For 6 crystals of three elements, the maximum zone-centre phonon frequency without LO shift, mean nearest-neighbour distance, density and electronic permittivity listed in the table are results of calculations carried out with the unnamed code at the PBE+D3(BJ) level.

| crystal | structure | max. phonon at Γ, no LO shift (cm⁻¹) | mean nearest-neighbour distance (Å) | density (g/cm³) | electronic relative permittivity |
|---|---|---|---|---|---|
| CaMgCl4 | C2/m | 314.01 | 2.552 | 2.296 | 2.85 |
| ZrSnS4 | P-3m1 | 352.05 | 2.569 | 4.223 | 8.92 |
| ZrHfI8 | P2 | 218.80 | 2.772 | 5.366 | 5.50 |
| WSeS | P-6m2 | 424.05 | 2.462 | 8.780 | 12.43 |
| ZrHf2S6 | P-3m1 | 347.00 | 2.546 | 5.444 | 9.40 |
| AgBiO2 | R-3m | 538.71 | 2.144 | 7.843 | 6.53 |

Of the crystals in the table, WSeS has the highest density, at 8.780 g/cm³, while CaMgCl4 has the lowest, at 2.296 g/cm³. On the whole, the density and the electronic permittivity rise together: where the density is higher, the electronic permittivity is usually higher too.

One departure from the trend concerns ZrHfI8 and ZrSnS4. Although the density of ZrHfI8 is higher, at 5.366 g/cm³ compared with 4.223 g/cm³, its electronic permittivity is lower, 5.50 against 8.92. Although the densities of ZrHfI8 (5.366 g/cm³) and ZrHf2S6 (5.444 g/cm³) are almost equal, their electronic permittivities differ markedly, at 5.50 and 9.40.